# Table of electron affinity, minimum direct gap and ionisation energy for films that contain sulfur

This section records the electron affinity, minimum direct gap and ionisation energy calculated for 10 films that contain sulfur. All values came from RPBE calculations carried out in GPAW. These calculations were based on structures that had earlier been relaxed with PBE.

<table>
<tr><th>crystal</th><th>crystal structure</th><th>film</th><th>electron affinity (eV)</th><th>minimum direct gap (eV)</th><th>ionisation energy (eV)</th></tr>
<tr><td>BeS(110)</td><td>zinc blende</td><td>15.5 Å</td><td>2.0</td><td>4.6</td><td>6.376</td></tr>
<tr><td>Zn2SeS(11-20)</td><td>P3m1</td><td>3.9 Å</td><td>3.1</td><td>3.0</td><td>6.075</td></tr>
<tr><td>ZnS(110)</td><td>zinc blende</td><td>9.6 Å</td><td>3.5</td><td>2.5</td><td>6.025</td></tr>
<tr><td>Zn2CdS3(100)</td><td>I-4m2</td><td>5.9 Å</td><td>3.7</td><td>2.1</td><td>5.823</td></tr>
<tr><td>Cs3Na6B3S2O7(100)</td><td>–</td><td>9 Å, S at the surface</td><td>1.5</td><td>1.9</td><td>3.208</td></tr>
<tr><td>Pb2SeS(11-20)</td><td>R-3m</td><td>8.6 Å</td><td>3.3</td><td>1.4</td><td>4.653</td></tr>
<tr><td>Ge3TeSeS(010)</td><td>Cm</td><td>8.0 Å</td><td>3.9</td><td>1.1</td><td>4.875</td></tr>
<tr><td>PtS(101)</td><td>P4_2/mmc</td><td>9.2 Å</td><td>5.0</td><td>0.6</td><td>5.345</td></tr>
<tr><td>InCuSeS(11-20)</td><td>R3m</td><td>6.0 Å</td><td>4.2</td><td>0.4</td><td>4.622</td></tr>
<tr><td>Ti2SO3(100)</td><td>–</td><td>9 Å, S at the surface</td><td>6.0</td><td>0.2</td><td>6.202</td></tr>
</table>

The electron affinity and the minimum direct gap generally moved in opposite directions: a larger electron affinity mostly went with a smaller minimum direct gap. This tendency did not hold for Zn2SeS(11-20) and Cs3Na6B3S2O7(100). Although Zn2SeS(11-20) had the larger electron affinity (3.1 eV against 1.5 eV), its minimum direct gap of 3.0 eV was larger than the 1.9 eV of Cs3Na6B3S2O7(100). No crystal in the table exceeded BeS(110) in minimum direct gap (4.6 eV), and none fell below Ti2SO3(100) (0.2 eV).